Gathered in the table are 8 crystals of space group F-43m, together with their density and formation energy as calculated with SevenNet using SevenNet-0.

```
crystal     density (g/cm³)  formation energy (eV/atom)
CaHfSnPbO6             7.66                       -2.36
BaSrHfSnO6             7.13                       -2.83
CaTiSnPbO6             6.53                       -2.24
CaZrSnPbO6             6.49                       -2.28
SiGe5N8                6.00                       -0.13
CsRbSnBr6              3.97                       -1.37
SrMgFeH6               3.36                       -0.42
SiGeO4                 2.38                       -2.19
```

Taken together, the entries show the density falling as the formation energy grows in most cases, so that a higher formation energy mostly goes with a lower density. One departure from the trend concerns SiGe5N8 and SiGeO4. Although the formation energy of SiGe5N8 is higher, at -0.13 eV/atom compared with -2.19 eV/atom, its density is higher, 6.00 g/cm³ against 2.38 g/cm³.